# Computed work function and surface energy of films with (010) faces

Here is a table of 11 films with (010) faces with their work function and surface energy, all calculated with PBEsol in the unnamed plane-wave code.

```
crystal	crystal structure	film	work function (eV)	surface energy (J/m²)
NiPt3Si4(010)	P2_1/m	8.8 Å	4.97	1.8
PdSe2(010)	Pa-3	9.0 Å	4.76	0.4
TiW(010)	Cmmm	4.5 Å	4.74	2.7
Rh2SiGe(010)	Pmc2_1	19.3 Å	4.65	2.4
NiCu2Ag(010)	P2_1/m	4.0 Å	4.52	1.7
TiTaSi2(010)	Pmc2_1	5.0 Å	4.49	2.8
Ta2VC3(010)	Immm	10.9 Å	3.91	1.7
HfTiGe2(010)	P2_1/m	7.6 Å	3.79	1.7
LaAs2(010)	P2_1/c	3.4 Å	3.50	0.8
TiAl(010)	C2/m	10.2 Å	3.48	2.0
HfTi(010)	Cm	7.6 Å	3.28	2.0
```

In this table there is no clear relation between the work function and the surface energy. The mean surface energy is 2.2 J/m² for the 5 crystals that contain titanium and 1.5 J/m² for all the others.